### Calculated mean nearest-neighbour distances of crystals that contain arsenic

For 17 crystals that contain arsenic, the table gives the mean nearest-neighbour distances. The calculations used WC as implemented in GPAW. The mean atomic mass needs no calculation. It follows from the formula.

| crystal | mean atomic mass (u) | mean nearest-neighbour distance (Å) |
|---|---|---|
| Al2AsP (P-4m2) | 40 | 2.401 |
| Al3GaAs2P2 (P-4m2) | 45 | 2.406 |
| AlAs (zinc blende) | 51 | 2.461 |
| Ga3AsN2 (Imm2) | 52 | 2.059 |
| Ga2AsP (P-4m2) | 61 | 2.405 |
| FeNiAs (P-62m) | 63 | 2.323 |
| NiAs (NiAs type) | 67 | 2.428 |
| Cd2Ge2AsP3 (C2) | 67 | 2.402 |
| AlGaSbAs (P3m1) | 73 | 2.516 |
| ScPdAs (half-Heusler) | 75 | 2.626 |
| Ga4SbAs5 (I-4) | 78 | 2.506 |
| Ga3SbAs2 (I-4m2) | 80 | 2.508 |
| RuAs2 (Pnnm) | 84 | 2.439 |
| Ga2SbAs (P-4m2) | 84 | 2.530 |
| GaIn2As3 (P3m1) | 87 | 2.545 |
| GaIn3SbAs3 (Pm) | 95 | 2.584 |
| GaInSbAs (Pmm2) | 95 | 2.583 |

Where the mean atomic mass is higher, the mean nearest-neighbour distance is usually larger too. For Cd2Ge2AsP3 and AlAs the order is not as expected. Cd2Ge2AsP3 has a higher mean atomic mass (67 u against 51 u) and a smaller mean nearest-neighbour distance (2.402 Å against 2.461 Å). ScPdAs has the largest mean nearest-neighbour distance, at 2.626 Å, and Ga3AsN2 the smallest, at 2.059 Å.